# A table of band gaps for crystals that contain silicon

This table collects calculated band gaps for 10 crystals that contain silicon, obtained with PBEsol in GPAW 26.7.0 with local orbitals. The crystal structures had been relaxed with r2SCAN before these calculations. The mean atomic mass was not calculated with the method above. It follows from the chemical formula.

| crystal | structure | mean atomic mass (u) | band gap (eV) |
|---|---|---|---|
| HfSi5Ge6 | Cm | 62.9 | 0.00 |
| Si5Ge6Sn | Cm | 57.9 | 0.28 |
| ZnCu2SiTe4 | Aem2 | 91.4 | 0.00 |
| SiC | P6_3mc | 20.0 | 2.18 |
| SiC | wurtzite | 20.0 | 2.19 |
| ZnCu2SiS4 | I-4 | 43.6 | 1.52 |
| WMoSi3Ge | Amm2 | 72.8 | 0.00 |
| FeRuSi4 | P4/mmm | 44.9 | 0.00 |
| Cu2SiSe3 | Cc | 65.3 | 0.26 |
| SiGe6Sn4C | Cm | 79.2 | 0.00 |

As a tendency, the mean atomic mass decreases as the band gap increases, so crystals with a larger band gap mostly show a lower mean atomic mass. Compared with FeRuSi4, Cu2SiSe3 has a larger band gap (0.26 eV against 0.00 eV) but a higher mean atomic mass (65.3 u against 44.9 u), which runs against the trend. The 3 crystals that contain carbon have a mean band gap of 1.46 eV, while the others have one of 0.29 eV.

PBEsol usually gives band gaps that are smaller than the measured values.